### Minimum direct gap and effective electron mass across crystals of four elements

The table lists the minimum direct gap and effective electron mass of 10 crystals of four elements, calculated with PBE in Quantum ESPRESSO. Mean atomic mass is set by the formula alone and is not a calculated quantity.

<table>
<tr><th>crystal</th><th>structure</th><th>minimum direct gap (eV)</th><th>mean atomic mass (u)</th><th>electron mass (mₑ)</th></tr>
<tr><td>Ge6SnTe6Se</td><td>Cm</td><td>0.4</td><td>99.9</td><td>0.266</td></tr>
<tr><td>Cs6ZnCdBr10</td><td>I-42m</td><td>3.3</td><td>98.6</td><td>0.502</td></tr>
<tr><td>CsAlTeSe</td><td>Fmmm</td><td>2.2</td><td>91.6</td><td>0.459</td></tr>
<tr><td>Al2GaIn4P7</td><td>R3m</td><td>0.7</td><td>57.1</td><td>0.098</td></tr>
<tr><td>Ga2InBiO6</td><td>R3</td><td>2.5</td><td>55.9</td><td>0.634</td></tr>
<tr><td>NbAgWO6</td><td>R3</td><td>2.1</td><td>53.4</td><td>0.928</td></tr>
<tr><td>Sr2HfTiO6</td><td>Fm-3m</td><td>2.5</td><td>49.8</td><td>0.658</td></tr>
<tr><td>YSc3InN5</td><td>R3m</td><td>1.4</td><td>40.9</td><td>0.365</td></tr>
<tr><td>SiGe2SnO8</td><td>P3</td><td>3.0</td><td>35.0</td><td>0.555</td></tr>
<tr><td>NaLiAs2F12</td><td>R-3m</td><td>4.8</td><td>25.5</td><td>1.016</td></tr>
</table>

Crystals with a larger minimum direct gap tend to have a larger effective electron mass as well. Compare Cs6ZnCdBr10 and NbAgWO6: Cs6ZnCdBr10 has the larger minimum direct gap, 3.3 eV against 2.1 eV, yet its effective electron mass of 0.502 mₑ is smaller than the 0.928 mₑ found for NbAgWO6. Mean effective electron mass: 0.366 mₑ for the 3 crystals that contain indium, 0.626 mₑ for the others.